## Table of maximum shift of a host atom, outward shift of the neighbours and defect formation energy for arsenic vacancies in crystals that contain phosphorus

The table lists the maximum shift of a host atom, outward shift of the neighbours and defect formation energy of 12 arsenic vacancies in crystals that contain phosphorus. All values were calculated with PET-OMat-S in UPET 0.3.1.

| crystal | crystal structure | defect | max. shift of a host atom (Å) | mean outward shift of neighbours (Å) | defect formation energy (eV) |
|---|---|---|---|---|---|
| Al4Ga2As5P | P3m1 | As vacancy (site 2 of 5), cell of 35 atoms | 0.28 | −0.232 | 3.0 |
| In3AsP2 | I-4m2 | As vacancy, cell of 29 atoms | 0.23 | −0.213 | 2.1 |
| Ga4As3P | P-43m | As vacancy, cell of 31 atoms | 0.22 | −0.210 | 3.0 |
| Al2InAsP2 | P3m1 | As vacancy, cell of 23 atoms | 0.38 | −0.193 | 1.6 |
| AlInAsP | P3m1 | As vacancy (site 3 of 3), cell of 35 atoms | 0.33 | −0.187 | 3.7 |
| Ga3AsP2 | P-4m2 | As vacancy, cell of 23 atoms | 0.62 | −0.176 | 2.7 |
| Al2Ga2As3P | Cm | As vacancy (site 3 of 3), cell of 31 atoms | 0.44 | −0.138 | 3.4 |
| Al4AsP3 | P-4m2 | As vacancy, +1.5% biaxial strain in the (001) plane, cell of 31 atoms | 0.13 | −0.133 | 3.7 |
| Al2In3As3P2 | R3m | As vacancy (site 2 of 3), cell of 29 atoms | 0.57 | −0.086 | 3.4 |
| Nb2AsP | Imm2 | As vacancy, cell of 35 atoms | 0.05 | −0.008 | 3.6 |
| Zr2As3P | Pm | As vacancy (site 4 of 6), cell of 23 atoms | 0.17 | 0.000 | 2.1 |
| Sn4As3P | Pm-3m | As vacancy, cell of 31 atoms | 0.06 | 0.048 | 0.8 |

A crystal's defect formation energy gives no clear hint of its maximum shift of a host atom in this set.

The defect energies assume neutral defects. Atoms added or removed are exchanged with the pure elements.